### Calculated elastic constant C11 and volume per atom for crystals that contain yttrium

This table collects 16 crystals that contain yttrium. Their elastic constant C11 and volume per atom were calculated with UPET 0.3.1 at the PET-OMAD-S level.

| crystal | structure | C11 (GPa) | volume per atom (Å³) |
|---|---|---|---|
| Rb3Y2P3 | R-3m | 44.6 | 41.34 |
| YTe | WC type | 99.4 | 28.29 |
| YCdPb | half-Heusler | 39.4 | 27.89 |
| LaY4Mg5 | P4/mmm | 47.0 | 27.21 |
| YHg | CsCl type | 90.4 | 24.59 |
| LaYS3 | P3m1 | 87.7 | 24.28 |
| YVS4 | I4_1/amd | 100.7 | 23.36 |
| YF3 | ReO3 type | 201.9 | 20.35 |
| YPt2Sn | Heusler | 143.7 | 19.02 |
| YNi2 | cubic Laves | 177.1 | 14.71 |
| YIn3N4 | Pm-3m | 277.9 | 13.12 |
| Y2GaN3 | P-3m1 | 281.6 | 12.61 |
| YAl2GaN4 | P-42m | 208.2 | 12.40 |
| YSc2InN4 | I4/mmm | 333.0 | 12.36 |
| YAl3Ga2N6 | P3m1 | 285.7 | 11.88 |
| YSc3Al3N7 | R3m | 424.8 | 10.35 |

Looking at volume per atom and elastic constant C11 side by side, most crystals with a larger volume per atom show a lower elastic constant C11. An example that goes the other way: the volume per atom of YTe (28.29 Å³) is larger than that of LaY4Mg5 (27.21 Å³), and still YTe has a higher elastic constant C11, 99.4 GPa compared with 47.0 GPa. Among the crystals in the table, YSc3Al3N7 has the highest elastic constant C11 at 424.8 GPa, and YCdPb has the lowest at 39.4 GPa.

Calculations of this kind do not show whether all of these crystals can actually be made, and some of them exist only on paper.